Values of effective hole mass and band gap are given for 9 crystals that contain cadmium. All were obtained from PBE+D3(BJ) calculations performed with CP2K 2026.2. The structures used here had been relaxed previously with a separate method, PBE. Compared with measurement, the band gaps from PBE+D3(BJ) are typically too small.

<table>
<tr><th>crystal</th><th>structure</th><th>hole mass (mₑ)</th><th>band gap (eV)</th></tr>
<tr><td>Zn3CdTe2Se2</td><td>Cmm2</td><td>0.166</td><td>0.62</td></tr>
<tr><td>ZnCd3Te2Se2</td><td>Cmm2</td><td>0.148</td><td>0.46</td></tr>
<tr><td>ZnCd3TeSe3</td><td>R3m</td><td>0.154</td><td>0.50</td></tr>
<tr><td>MgZn2Cd3O6</td><td>Cm</td><td>0.301</td><td>0.37</td></tr>
<tr><td>ZnCd3Te3Se</td><td>R3m</td><td>0.181</td><td>0.56</td></tr>
<tr><td>Mg2Cd4Se5S</td><td>P3m1</td><td>0.326</td><td>0.93</td></tr>
<tr><td>MgCd4Se5</td><td>R3m</td><td>0.217</td><td>0.71</td></tr>
<tr><td>Cd4SeS3</td><td>R3m</td><td>0.306</td><td>0.63</td></tr>
<tr><td>ZnCdSn2O6</td><td>R3</td><td>2.707</td><td>1.05</td></tr>
</table>

The table shows a tendency for the effective hole mass to rise with the band gap. Contrary to this tendency, the effective hole mass of Zn3CdTe2Se2 (0.166 mₑ) is smaller than that of MgZn2Cd3O6 (0.301 mₑ), even though the band gap of Zn3CdTe2Se2 (0.62 eV) is larger than that of MgZn2Cd3O6 (0.37 eV). The mean band gap is 0.54 eV for the 4 crystals that contain tellurium and 0.74 eV for the rest.